We calculated the outward shift of the neighbours and defect formation energy of 9 point defects in crystals that contain magnesium with PET-OMat-S, using UPET, and collect the results here.

| crystal | crystal structure | defect | mean outward shift of neighbours (Å) | defect formation energy (eV) |
|---|---|---|---|---|
| MgCuSi | P-62m | Mg vacancy, cell of 26 atoms | 0.0 | 1.375 |
| Mg8SeS7 | P3m1 | S vacancy (site 6 of 7), cell of 47 atoms | -0.2 | 4.326 |
| Mg2Ge | antifluorite | Ge-on-Mg antisite, cell of 24 atoms | 0.0 | 2.033 |
| MgTe | wurtzite | Te vacancy, cell of 35 atoms | -0.4 | 3.597 |
| MgCu4Sn | F-43m | Mg vacancy, cell of 23 atoms | 0.0 | 1.497 |
| SrMg4Ti | P-6m2 | Ti-on-Mg antisite (next to 6 Mg), cell of 36 atoms | -0.1 | 1.388 |
| Mg2Zn2SeS3 | P3m1 | S vacancy (next to 1 Mg and 3 Zn), cell of 31 atoms | -0.2 | 3.710 |
| MgZn2O3 | P2/m | Zn vacancy (site 3 of 3), cell of 47 atoms | 0.1 | 3.718 |
| MgSe | wurtzite | Se vacancy, cell of 35 atoms | -0.3 | 1.510 |

- Sorting the crystals by outward shift of the neighbours does not put them in any recognizable order of defect formation energy.
- Of all the crystals listed, the Zn vacancy in MgZn2O3 has the largest outward shift of the neighbours (0.1 Å) and the Te vacancy in MgTe the smallest (-0.4 Å).
- Averaged over the 3 crystals that contain selenium, the outward shift of the neighbours is -0.2 Å. For the rest of the table it is -0.1 Å.

The defect energies are for neutral defects, with atoms exchanged with the pure elements.